The surface energy, electron affinity and ionisation energy of 7 films with (100) faces appear in the table that follows. They come from calculations with PBEsol, carried out in VASP 6.6.1.

```json
[
  {"crystal": "SiO2(100)", "crystal structure": "rutile", "film": "14.7 Å", "surface energy (J/m²)": 1.332, "electron affinity (eV)": 3.898, "ionisation energy (eV)": 8.56},
  {"crystal": "Al2Ga3As2P3(100)", "crystal structure": "Imm2", "film": "7.8 Å", "surface energy (J/m²)": 0.826, "electron affinity (eV)": 4.257, "ionisation energy (eV)": 5.31},
  {"crystal": "SrHfO3(100)", "crystal structure": "I4/mcm", "film": "11.4 Å", "surface energy (J/m²)": 1.322, "electron affinity (eV)": 2.168, "ionisation energy (eV)": 6.10},
  {"crystal": "LiGaS2(100)", "crystal structure": "Pna2_1", "film": "16.4 Å", "surface energy (J/m²)": 0.538, "electron affinity (eV)": 3.608, "ionisation energy (eV)": 6.06},
  {"crystal": "Sr2Li2TeC(100)", "crystal structure": "Pmn2_1", "film": "4.1 Å", "surface energy (J/m²)": 0.448, "electron affinity (eV)": 2.155, "ionisation energy (eV)": 2.24},
  {"crystal": "LaAgSO(100)", "crystal structure": "P4/nmm", "film": "4.0 Å", "surface energy (J/m²)": 0.802, "electron affinity (eV)": 3.414, "ionisation energy (eV)": 4.82},
  {"crystal": "MnSeO3(100)", "crystal structure": "Pnma", "film": "6.0 Å", "surface energy (J/m²)": 0.450, "electron affinity (eV)": 4.373, "ionisation energy (eV)": 5.17}
]
```

The ionisation energy and the surface energy broadly rise together: the crystals with a higher ionisation energy are, for the most part, those with a higher surface energy. This does not hold for every pair. Although the ionisation energy of LiGaS2(100) (6.06 eV) is higher than that of Al2Ga3As2P3(100) (5.31 eV), the surface energy of LiGaS2(100) is lower: 0.538 J/m² against 0.826 J/m².

Although SrHfO3(100) and LiGaS2(100) share practically the same ionisation energy (6.10 eV, 6.06 eV), their surface energies of 1.322 J/m² and 0.538 J/m² are clearly apart. The surface energy is highest for SiO2(100) (1.332 J/m²) and lowest for Sr2Li2TeC(100) (0.448 J/m²). Of the crystals listed, 4 contain oxygen. Their mean surface energy is 0.977 J/m², against 0.604 J/m² for the others.